### Substitution energy, density of states near the Fermi level, distance to the site's neighbours and change in volume per atom across point defects in crystals that contain iridium, computed values

Each of the 14 point defects in crystals that contain iridium in the table was calculated with PBE in VASP 6.6.1, and the columns give the substitution energy, density of states near the Fermi level, distance to the site's neighbours and change in volume per atom that came out.

```
crystal     crystal structure                      defect  substitution energy (eV)  DOS within 0.4 eV of the Fermi level (states/eV per atom)  mean distance to neighbours (Å)  change in volume (%)
TiIrO4                   Pmmm   P-doped, cell of 24 atoms                      5.64                                                       0.33                             2.25                 5.752
Ir2P             antifluorite  Se-doped, cell of 24 atoms                      2.87                                                       0.33                             2.49                 1.562
LaIrSi3                  I4mm  Ba-doped, cell of 25 atoms                      1.53                                                       0.32                             3.32                 1.304
IrO2                 P4_2/mnm   F-doped, cell of 24 atoms                      0.35                                                       0.49                             2.10                 1.179
PtIrSi2                Pmn2_1  As-doped, cell of 32 atoms                      1.25                                                       0.18                             2.65                 0.812
ScIr2             cubic Laves  Lu-doped, cell of 24 atoms                     -0.26                                                       0.79                             3.13                 0.541
TiNbIr2O8                Cmmm   N-doped, cell of 24 atoms                      2.55                                                       0.32                             1.99                 0.347
Ir                        fcc  Pd-doped, cell of 27 atoms                      0.49                                                       0.99                             2.76                 0.153
IrSi                     Pnma  Ga-doped, cell of 32 atoms                      0.77                                                       0.38                             2.63                 0.135
Al2Ir                  P4/mmm  Sn-doped, cell of 24 atoms                      0.90                                                       0.34                             2.98                 0.124
Ti6Al16Ir7              Fm-3m  Ge-doped, cell of 29 atoms                      0.20                                                       0.42                             2.66                 0.035
HfIr3              Cu3Au type  Cu-doped, cell of 32 atoms                      0.80                                                       0.71                             2.80                -0.270
Pd2Ir               CdI2 type  Cu-doped, cell of 27 atoms                     -0.15                                                       1.48                             2.75                -0.371
Ti3Ir                   Pm-3n  Fe-doped, cell of 32 atoms                      2.18                                                       1.37                             2.77                -0.578
```

The highest density of states near the Fermi level belongs to Cu-doped Pd2Ir (1.48 states/eV per atom), the lowest density of states near the Fermi level to As-doped PtIrSi2 (0.18 states/eV per atom). There is a tendency in the table: a larger change in volume per atom mostly comes with a lower density of states near the Fermi level. An example that breaks the trend is Lu-doped ScIr2, which has a larger change in volume per atom than Sn-doped Al2Ir (0.541 % and 0.124 %) but a density of states near the Fermi level that is higher (0.79 states/eV per atom and 0.34 states/eV per atom). If we split the table into the 3 crystals that contain silicon and the rest, the mean density of states near the Fermi level comes out at 0.29 states/eV per atom and 0.69 states/eV per atom respectively. All defects here carry no charge. Their energies are given for atoms exchanged with the pure elements.